**Calculated volume per atom, band gap and density of crystals that contain selenium**

The table below lists the volume per atom, band gap and density of 10 crystals that contain selenium, which I calculated with r2SCAN+D4 in the unnamed code.

```
crystal             volume per atom (Å³)  band gap (eV)  density (g/cm³)
LiH3Se3C (Pna2_1)                  21.21            2.2              2.5
Mg3SeS2 (Cmcm)                     18.43            3.7              3.2
Cu2Se (Pn-3m)                      22.82            2.0              5.0
Cu3AsSe2S2 (Cmm2)                  19.49            0.0              5.2
GaInSe2 (P6_3mc)                   27.21            1.0              5.2
InSe (P6_3/mmc)                    29.95            0.9              5.4
CdSe (P6_3mc)                      28.53            1.1              5.6
In2CuAsSe2 (I-4m2)                 25.60            0.0              5.7
CdHgTeSe (R3m)                     31.91            0.0              6.8
Hg5TeSe4 (I-4m2)                   30.34            0.0              7.9
```

In general, the density is lower where the band gap is larger, though not in every case. This does not hold for CdSe and Cu3AsSe2S2. Although the band gap of CdSe is larger (1.1 eV compared with 0.0 eV), its density of 5.6 g/cm³ is higher than the 5.2 g/cm³ of Cu3AsSe2S2.